Using VASP, the densities of 12 crystals of space group I4/mmm were calculated with PBEsol. The results are set out in the table below. The mean atomic mass follows from the formula of each crystal and is not among the calculated results.

| crystal | density (g/cm³) | mean atomic mass (u) |
|---|---|---|
| Ba3Y2S6 | 4.0 | 71.11 |
| ZrTi3H8 | 4.5 | 20.24 |
| Sr3Co2Cl2O5 | 5.1 | 44.30 |
| Rb2AgPdF6 | 5.2 | 49.92 |
| SrCu2P2 | 5.7 | 55.33 |
| Zr4CN2 | 6.9 | 57.85 |
| Li2PtH2 | 7.3 | 42.20 |
| Ti3Ru2 | 7.9 | 69.15 |
| Li2Ta2PbO7 | 8.1 | 57.91 |
| Nb3Ag4 | 9.8 | 101.46 |
| CdHg2 | 12.7 | 171.20 |
| Pt2Ge | 15.6 | 154.26 |

As a rule, though not always, the crystals whose mean atomic mass is higher are also those whose density is higher. An exception is Ba3Y2S6: its mean atomic mass is higher than that of Li2PtH2 (71.11 u against 42.20 u), yet its density is lower (4.0 g/cm³ against 7.3 g/cm³). Ba3Y2S6 is the less dense of the two even though its atoms are heavier. This is because they take up more room, 29.50 Å³ per atom against 9.58 Å³ for Li2PtH2, and density is the mean atomic mass divided by the volume per atom. Of all the crystals listed, Pt2Ge has the highest density (15.6 g/cm³) and Ba3Y2S6 the lowest (4.0 g/cm³).